### On the maximum atomic spin moment and band gap of crystals of space group Pnma that contain oxygen

Calculations with PBE in VASP 6.6.1 provide the maximum atomic spin moment and band gap of the 8 crystals of space group Pnma that contain oxygen gathered in the table below. The mean atomic mass in the table is not a result of the calculations but follows directly from the chemical formula.

\begin{tabular}{lrrr}
\hline
crystal & mean atomic mass (u) & max. spin moment of an atom (μB) & band gap (eV) \\
\hline
CaMnO3 & 28.60 & 2.69 & 0.6 \\
SrRuO3 & 47.34 & 1.39 & 0.0 \\
LaVO3 & 47.57 & 1.76 & 0.0 \\
YTiO3 & 36.95 & 0.80 & 0.0 \\
GdScO3 & 50.04 & 6.78 & 3.2 \\
MgRuO3 & 34.67 & 0.09 & 0.0 \\
LuCrO3 & 54.99 & 2.77 & 1.3 \\
NaMnAsO4 & 30.98 & 4.50 & 0.7 \\
\hline
\end{tabular}

The band gap broadly follows the maximum atomic spin moment, so that crystals whose maximum atomic spin moment is larger tend to have a band gap that is larger too. A departure from this tendency is seen for NaMnAsO4 and LuCrO3. Of the two, NaMnAsO4 has the larger maximum atomic spin moment, 4.50 μB compared with 2.77 μB, whereas its band gap, 0.7 eV, is smaller than the 1.3 eV of LuCrO3. Of the crystals listed, GdScO3 has the largest maximum atomic spin moment, 6.78 μB, and MgRuO3 the smallest, at 0.09 μB.